Calculations with PET-OMat-S in UPET give the Debye temperature and bulk modulus shown here. The set holds 9 crystals that contain antimony.

| crystal | elastic Debye temperature (K) | bulk modulus (GPa) |
|---|---|---|
| Ni3Sn2BiSb (Pm) | 249.0 | 90.4 |
| Ga3In3SbAs4P (Pm) | 261.4 | 52.0 |
| Cu12Sn3Sb (Pmm2) | 268.5 | 99.9 |
| Al2GaInSbAs3 (Pm) | 287.9 | 53.6 |
| Al2SbAs (Pca2_1) | 319.3 | 57.2 |
| Al2SbAs (P-4m2) | 321.1 | 57.4 |
| Al5GaSb2As4 (Cm) | 331.9 | 59.1 |
| Al6Sb3AsP2 (Pmm2) | 347.6 | 59.7 |
| Al2SbP (Pmm2) | 361.0 | 61.2 |

- Compare Debye temperature with bulk modulus. No clear pattern emerges in this table.
- Split the table in two. The 6 crystals that contain aluminium average 328.1 K in Debye temperature, the others 259.6 K.
- At the top of the range is Al2SbP, with the highest Debye temperature: 361.0 K. At the bottom is Ni3Sn2BiSb, with 249.0 K.